Calculations with PET-OMAD-S+D3(BJ) in UPET gave the interlayer binding energy, mean nearest-neighbour distance and layer spacing listed here for 8 sheets that contain tellurium.

| crystal | form | binding energy of the two layers (J/m²) | mean nearest-neighbour distance (Å) | layer spacing (Å) |
|---|---|---|---|---|
| BiSbTe3 | turned 180°, Te over a deeper Te | 0.69 | 3.017 | 10.03 |
| Bi2Te2Se | parallel, Te over Se | 0.68 | 3.012 | 9.75 |
| BiSbTe2S | turned 180°, Te over S | 0.65 | 2.921 | 9.61 |
| Sb2TeSe2 | turned 180°, Se over Te | 0.65 | 2.840 | 9.49 |
| Sb2TeSeS | parallel, Te over Se | 0.68 | 2.826 | 9.38 |
| ScSbTe2Se | parallel, Se over Te | 0.44 | 2.813 | 10.39 |
| InTe | parallel, Te over Te | 0.31 | 2.781 | 9.32 |
| MoTeS | parallel, S over Mo | 1.08 | 2.495 | 6.14 |

We saw no clear link between the interlayer binding energy and the mean nearest-neighbour distance of these crystals. Averaged over the 3 crystals that contain sulfur, the interlayer binding energy was 0.80 J/m², compared with 0.55 J/m² for the others.